Here are 6 point defects in crystals that contain phosphorus with their outward shift of the neighbours, maximum shift of a host atom and density of states near the Fermi level, all calculated with PBEsol in VASP.

```
crystal   crystal structure                                                                 defect  mean outward shift of neighbours (Å)  max. shift of a host atom (Å)  DOS within 0.4 eV of the Fermi level (states/eV per atom)
GaBAsP                  R3m                                      B-on-P antisite, cell of 28 atoms                                  -0.3                          0.369                                                        0.1
In3SbPN                P3m1                                     P-on-Sb antisite, cell of 24 atoms                                  -0.2                          0.345                                                        0.2
Nb2PC              P6_3/mmc                                      P-on-C antisite, cell of 32 atoms                                   0.2                          0.163                                                        0.4
Mg3Sb2P4              P-43m                             Sb vacancy (site 1 of 2), cell of 35 atoms                                   0.0                          0.139                                                        0.2
Y3TlP4                Pm-3m                              P vacancy (next to 6 Y), cell of 31 atoms                                   0.1                          0.081                                                        0.3
CaYPS                  Pmmm  Ca vacancy, −1.6% biaxial strain in the (100) plane, cell of 31 atoms                                   0.0                          0.050                                                        0.2
```

The density of states near the Fermi level and the outward shift of the neighbours mostly go together. A higher density of states near the Fermi level usually comes with a larger outward shift of the neighbours. The density of states near the Fermi level ranges from 0.1 states/eV per atom for the B-on-P antisite in GaBAsP up to 0.4 states/eV per atom for the P-on-C antisite in Nb2PC.